### Comparison of band gap, effective hole mass, effective electron mass and elastic constant C11 across crystals with the zinc-blende structure

For 6 crystals with the zinc-blende structure, we calculated the band gap, effective hole mass, effective electron mass and elastic constant C11 with r2SCAN in the unnamed code, and the results are collected below.

| crystal | band gap (eV) | hole mass (mₑ) | electron mass (mₑ) | C11 (GPa) |
|---|---|---|---|---|
| CuBr | 0.904 | 0.640 | 0.189 | 57.91 |
| CuCl | 0.970 | 1.012 | 0.273 | 64.02 |
| InP | 1.029 | 0.165 | 0.074 | 97.93 |
| AlSb | 1.510 | 0.200 | 0.306 | 86.06 |
| SiC | 1.713 | 0.477 | 0.289 | 413.68 |
| GaN | 2.169 | 0.380 | 0.173 | 284.46 |

Of all the entries, SiC comes out with the highest elastic constant C11 (413.68 GPa) and CuBr with the lowest elastic constant C11 (57.91 GPa). Crystals with a larger band gap mostly show a higher elastic constant C11 as well, with some exceptions. This does not hold for AlSb and InP. The band gap of AlSb is larger (1.510 eV against 1.029 eV), but its elastic constant C11 of 86.06 GPa is lower than the 97.93 GPa of InP.